Table of crystals of space group P4/mmm with density and bulk modulus

We calculate density and bulk modulus for 12 crystals of space group P4/mmm with PBE, running CP2K, and list the results below. Mean atomic mass needs no calculation. The formula fixes it. The calculations say nothing about whether all these crystals can be made. Some exist only on paper.

| crystal | density (g/cm³) | mean atomic mass (u) | bulk modulus (GPa) |
|---|---|---|---|
| NaLaTi2O6 | 4.9 | 35.36 | 180.93 |
| SrZrSeO2 | 5.0 | 57.96 | 100.14 |
| Tl2ICl | 5.8 | 142.78 | 15.65 |
| Al4CuPt | 5.9 | 61.09 | 108.24 |
| Sr2TiPbO6 | 6.2 | 52.63 | 126.26 |
| KNaTa2O6 | 6.9 | 52.00 | 192.12 |
| InSb | 7.0 | 118.29 | 43.99 |
| TiSnPb2O6 | 8.4 | 67.70 | 151.44 |
| ScHfN2 | 9.1 | 62.87 | 240.37 |
| WSiGe | 10.8 | 94.85 | 191.33 |
| AgPt | 15.2 | 151.48 | 158.96 |
| PdW | 15.7 | 145.13 | 255.89 |

For the density, PdW leads the table with 15.7 g/cm³, and NaLaTi2O6 comes last with 4.9 g/cm³. We see a general tendency for a higher density to go with a higher mean atomic mass. Not every pair follows the pattern. For ScHfN2 and Tl2ICl, the densities are 9.1 g/cm³ and 5.8 g/cm³, so ScHfN2 has the higher density, yet the mean atomic masses are 62.87 u and 142.78 u, and the mean atomic mass of ScHfN2 is the lower one. Tl2ICl is the less dense of the two although its atoms are heavier. They take up more room, 40.96 Å³ per atom against 11.42 Å³ for ScHfN2, and since density is the mean atomic mass over the volume per atom, that accounts for it. A close match in density (6.9 g/cm³ for KNaTa2O6, 7.0 g/cm³ for InSb) goes with a clear difference in mean atomic mass (52.00 u against 118.29 u).